### Computed minimum optical phonon frequency, lattice parameter c and band gap of crystals of space group I-42d that contain sulfur

Below are minimum optical phonon frequency, lattice parameter c and band gap for 14 crystals of space group I-42d that contain sulfur. Every value comes from r2SCAN calculations done in the unnamed plane-wave code.

```
crystal  min. optical phonon at Γ (cm⁻¹)    c (Å)  band gap (eV)
AlAuS2                            -50.48  10.5455          1.274
InAuS2                            -40.85  11.4864          0.000
CuBiS2                            -40.39  11.2936          0.215
InAgS2                             31.71  11.3289          0.819
MgHgS2                             34.57  11.6382          1.697
CdZnS2                             65.22  11.1164          1.980
ScCuS2                             65.37  11.3327          1.287
MgCdS2                             67.62  11.5422          2.710
GaCuS2                             83.68  10.5134          1.251
NaInS2                             86.20  10.1217          2.519
Mg2SeS                             96.58  11.5877          3.635
MgZnS2                            102.74  11.0077          3.393
LiAlS2                            139.27  10.2119          4.027
LiBS2                             165.86   8.2065          2.822
```

Set side by side, band gap and minimum optical phonon frequency mostly move in the same direction, a larger band gap going with a higher minimum optical phonon frequency. Not every pair follows the tendency. The band gap of MgHgS2 is larger than that of GaCuS2 (1.697 eV versus 1.251 eV), while its minimum optical phonon frequency of 34.57 cm⁻¹ is lower than the 83.68 cm⁻¹ of GaCuS2. For MgZnS2 102.74 cm⁻¹, MgCdS2 67.62 cm⁻¹, MgHgS2 34.57 cm⁻¹, where only one element changes down a group, the minimum optical phonon frequency falls steadily. With almost equal band gap, 1.274 eV for AlAuS2 and 1.287 eV for ScCuS2, the two still end up far apart in minimum optical phonon frequency, at -50.48 cm⁻¹ and 65.37 cm⁻¹. Of all entries, LiBS2 comes out with the highest minimum optical phonon frequency (165.86 cm⁻¹) and AlAuS2 with the lowest minimum optical phonon frequency (-50.48 cm⁻¹).

Where the table lists a negative phonon frequency, read it as imaginary. Such a mode means that this form of the structure is not stable.